Calculated change in volume per atom and distance to the site's neighbours for zinc-doped crystals that contain arsenic

We calculated the change in volume per atom and distance to the site's neighbours of 7 zinc-doped crystals that contain arsenic with PBE, using VASP, and list them in the table.

```
crystal    crystal structure                                                                defect  change in volume (%)  mean distance to neighbours (Å)
CaAl2InAs               P3m1                                            Zn-doped, cell of 30 atoms                -0.231                             2.71
AlInAs2                  R3m  Zn-doped, −1.2% biaxial strain in the (0001) plane, cell of 28 atoms                -0.431                             2.47
AlGaSbAs                Pmm2                                            Zn-doped, cell of 32 atoms                -0.326                             2.57
GaInAs2                 P3m1  Zn-doped, −1.5% biaxial strain in the (0001) plane, cell of 36 atoms                 0.174                             2.50
InAs             zinc blende                                            Zn-doped, cell of 32 atoms                -1.632                             2.51
Ga2InAs3                P3m1                                            Zn-doped, cell of 24 atoms                -0.788                             2.49
AlBAs2                   R3m                                            Zn-doped, cell of 28 atoms                 2.365                             2.47
```

Knowing the change in volume per atom of one of these crystals tells us little about its distance to the site's neighbours.